## Results for crystals that contain sulfur: effective electron mass, band gap and effective hole mass

We computed the effective electron mass, band gap and effective hole mass of 6 crystals that contain sulfur at the PBEsol level in VASP, and the table gathers the values. Unlike the calculated values, the mean atomic mass comes from the formula rather than from the calculations.

\begin{tabular}{lrrrr}
\hline
crystal & electron mass (mₑ) & band gap (eV) & hole mass (mₑ) & mean atomic mass (u) \\
\hline
CaS (P6\_3/mmc) & 0.55 & 2.59 & 0.490 & 36.07 \\
Ag2S (Pn-3m) & 0.36 & 1.66 & 0.540 & 82.60 \\
BaW2S6 (C2/m) & 0.53 & 0.56 & 0.560 & 77.49 \\
InBiS2 (P3m1) & 0.97 & 0.97 & 0.554 & 96.98 \\
Cu2BiSbS4 (Pmn2\_1) & 0.58 & 0.55 & 2.810 & 73.26 \\
Li4TiS4 (I-42m) & 1.02 & 2.36 & 1.668 & 22.65 \\
\hline
\end{tabular}

The band gap is largest for CaS (2.59 eV) and smallest for Cu2BiSbS4 (0.55 eV). Crystals with a larger band gap tend to have a smaller effective hole mass, though not necessarily without exceptions. One departure concerns Li4TiS4 and InBiS2. With 2.36 eV, Li4TiS4 has a larger band gap than InBiS2 with 0.97 eV, but its effective hole mass is larger: 1.668 mₑ compared with 0.554 mₑ. BaW2S6 (0.56 eV) and Cu2BiSbS4 (0.55 eV) match closely in band gap. Their effective hole mass, however, is 0.560 mₑ and 2.810 mₑ, respectively. As is common with PBEsol, the calculated band gaps tend to be smaller than those found in measurements.